# Table of calculated elastic constant C11 and formation energy for crystals of space group P-3m1 that contain tellurium

This section reports calculated elastic constant C11 and formation energy for 14 crystals of space group P-3m1 that contain tellurium. All values were obtained with PET-OMat-S as implemented in UPET.

```
crystal     C11 (GPa)  formation energy (eV/atom)
NaLiAg2Te2         55                       −0.55
ZrPdTe4            76                       −0.60
CaMn3Te4           69                       −0.47
ZnPb2Te2Se         50                       −0.37
ZnPb2TeSe2         46                       −0.40
GaAuTe2            54                       −0.06
Mn3HgTe4           40                       −0.14
HgPb2Te3           41                       −0.25
Mn3ZnTe4           64                       −0.13
Mn3CdTe4           58                       −0.14
Zr2InTe3           63                       −0.61
FeAuTe2            97                        0.06
ScAuTe2            77                       −0.68
Cd2SnTe2Se         73                       −0.34
```

The formation energy ranges from −0.68 eV/atom for ScAuTe2 to 0.06 eV/atom for FeAuTe2. No clear relation between the formation energy and the elastic constant C11 can be seen in this table.